Computed shear modulus and elastic constant C44 for a set of crystals that contain tantalum

Using MACE-MPA-0 as implemented in MACE 0.3.16, we computed the shear modulus and elastic constant C44 of 13 crystals that contain tantalum, and the table shows them side by side.

<table>
<tr><th>crystal</th><th>shear modulus (GPa)</th><th>C44 (GPa)</th></tr>
<tr><td>HfTa2NbC4 (R3m)</td><td>210.3</td><td>232.75</td></tr>
<tr><td>Ti4TaC5 (I4/mmm)</td><td>214.2</td><td>189.35</td></tr>
<tr><td>TaCo3Ru3W (P4mm)</td><td>128.7</td><td>163.15</td></tr>
<tr><td>TaNb2MoP4 (P-6m2)</td><td>124.8</td><td>157.28</td></tr>
<tr><td>TaNb4N5 (P-6m2)</td><td>175.1</td><td>131.74</td></tr>
<tr><td>TaMoN2 (P-6m2)</td><td>147.1</td><td>110.29</td></tr>
<tr><td>Ta3Ir3SiGe2 (P-6)</td><td>71.0</td><td>102.18</td></tr>
<tr><td>TaSiN2 (P3m1)</td><td>88.7</td><td>89.02</td></tr>
<tr><td>TaV4CN4 (P3m1)</td><td>107.0</td><td>68.26</td></tr>
<tr><td>TaIr6SiGe (P-6)</td><td>42.5</td><td>66.38</td></tr>
<tr><td>TaNbMo2 (Heusler)</td><td>75.2</td><td>44.27</td></tr>
<tr><td>TaRuPb2O6 (P4/mmm)</td><td>55.3</td><td>42.89</td></tr>
<tr><td>Ta5Cr5N12 (P321)</td><td>67.1</td><td>34.01</td></tr>
</table>

Sorting the table by shear modulus reveals a broad trend: crystals with a higher shear modulus mostly have a higher elastic constant C44 too. TaNb4N5 and TaCo3Ru3W do not fit the pattern. The shear modulus of TaNb4N5, 175.1 GPa, is higher than that of TaCo3Ru3W, 128.7 GPa, but its elastic constant C44 is lower: 131.74 GPa versus 163.15 GPa.

No other crystal in the table reaches the shear modulus of Ti4TaC5, 214.2 GPa, and none falls below that of TaIr6SiGe, 42.5 GPa. A mean shear modulus of 177.2 GPa for the 3 crystals that contain carbon stands against 97.5 GPa for all the others.